## Crystals that contain yttrium: volume per atom and band gap

This table gathers calculated volume per atom and band gap for 7 crystals that contain yttrium. The calculations were done in Quantum ESPRESSO 7.5 with PBEsol.

\begin{tabular}{lrr}
\hline
crystal & volume per atom (Å³) & band gap (eV) \\
\hline
YInN2 (P-4m2) & 16.596 & 0.529 \\
YGa2InN4 (P-42m) & 13.831 & 0.880 \\
Y2Ni2S3O3 (P-4m2) & 14.529 & 0.000 \\
YCd2PC (P4mm) & 19.367 & 0.000 \\
Y5Ge3 (P6\_3/mcm) & 24.283 & 0.000 \\
Y2TaNbO8 (P1) & 11.686 & 2.760 \\
Y2Al3Cd3 (P-6m2) & 23.477 & 0.000 \\
\hline
\end{tabular}

The largest volume per atom belongs to Y5Ge3 (24.283 Å³). The smallest volume per atom belongs to Y2TaNbO8 (11.686 Å³). As a rule of thumb for this table, the volume per atom is smaller in crystals whose band gap is larger. The tendency does not hold everywhere. Compare YInN2 and Y2Ni2S3O3: the band gap is 0.529 eV for YInN2 and 0.000 eV for Y2Ni2S3O3, while the volume per atom is 16.596 Å³ for YInN2 and 14.529 Å³ for Y2Ni2S3O3, so the volume per atom of YInN2 is larger.